# Lattice parameter a, formation energy, band gap and density calculated for crystals of space group I4_1/a that contain oxygen

For 9 crystals of space group I4_1/a that contain oxygen, the lattice parameter a, formation energy, band gap and density were computed at the PBE level with Quantum ESPRESSO. The results are collected in the table.

| crystal | a (Å) | formation energy (eV/atom) | band gap (eV) | density (g/cm³) |
|---|---|---|---|---|
| HfTiO4 | 4.981 | -3.2730 | 3.241 | 7.39 |
| RbIO4 | 6.068 | -0.7101 | 2.486 | 3.70 |
| ScNbO4 | 5.030 | -3.0444 | 3.362 | 4.99 |
| SrWO4 | 5.493 | -2.6655 | 4.393 | 6.09 |
| KMoO4 | 5.804 | -1.7116 | 0.000 | 3.20 |
| ScTaO4 | 5.031 | -3.1172 | 3.801 | 7.19 |
| LaNbO4 | 5.435 | -3.1689 | 4.158 | 5.66 |
| CaMoO4 | 5.284 | -2.5619 | 3.383 | 4.11 |
| YNbO4 | 5.233 | -3.1849 | 3.863 | 5.37 |

Among the crystals listed, RbIO4 has the largest lattice parameter a, at 6.068 Å, and HfTiO4 the smallest, at 4.981 Å. The lattice parameter a is mostly larger where the formation energy is higher. An exception is formed by ScNbO4 and LaNbO4: the formation energy of ScNbO4 (-3.0444 eV/atom) is higher than that of LaNbO4 (-3.1689 eV/atom), yet its lattice parameter a (5.030 Å) is smaller than that of LaNbO4 (5.435 Å). A steady rise of the lattice parameter a is observed down the group in the series ScNbO4 5.030 Å, YNbO4 5.233 Å, LaNbO4 5.435 Å, in which only one element is changed. A calculation with PBE usually yields band gaps that are smaller than measured.